Here we collect 7 crystals that contain nickel. For each one the table gives the volume per atom, density of states at the Fermi level, Fermi velocity and density, calculated with LDA using the unnamed code.

| crystal | volume per atom (Å³) | DOS at the Fermi level (states/eV per atom) | mean Fermi velocity (×10⁵ m/s) | density (g/cm³) |
|---|---|---|---|---|
| VNiCu (Imm2) | 10.992 | 0.670 | 3.640 | 8.72 |
| MnCoNiPt (Pmmm) | 11.478 | 1.066 | 2.773 | 13.30 |
| FeCoNiPt (Pmmm) | 11.547 | 0.757 | 3.612 | 13.25 |
| CoNiCuPt (Pmmm) | 11.561 | 1.410 | 2.531 | 13.51 |
| CoNiSi (half-Heusler) | 11.960 | 1.382 | 2.143 | 6.74 |
| NiPdSi (half-Heusler) | 13.710 | 0.551 | 7.200 | 7.80 |
| NiPtSi (half-Heusler) | 13.906 | 0.566 | 7.072 | 11.22 |

If you compare pairs of crystals, the one with the higher density of states at the Fermi level mostly has the lower Fermi velocity. An example that breaks the pattern: CoNiCuPt (density of states at the Fermi level 1.410 states/eV per atom, Fermi velocity 2.531 ×10⁵ m/s) and CoNiSi (density of states at the Fermi level 1.382 states/eV per atom, Fermi velocity 2.143 ×10⁵ m/s). Although the density of states at the Fermi level of CoNiCuPt is higher, its Fermi velocity is higher. The highest Fermi velocity in the table belongs to NiPdSi (7.200 ×10⁵ m/s). The lowest Fermi velocity belongs to CoNiSi (2.143 ×10⁵ m/s).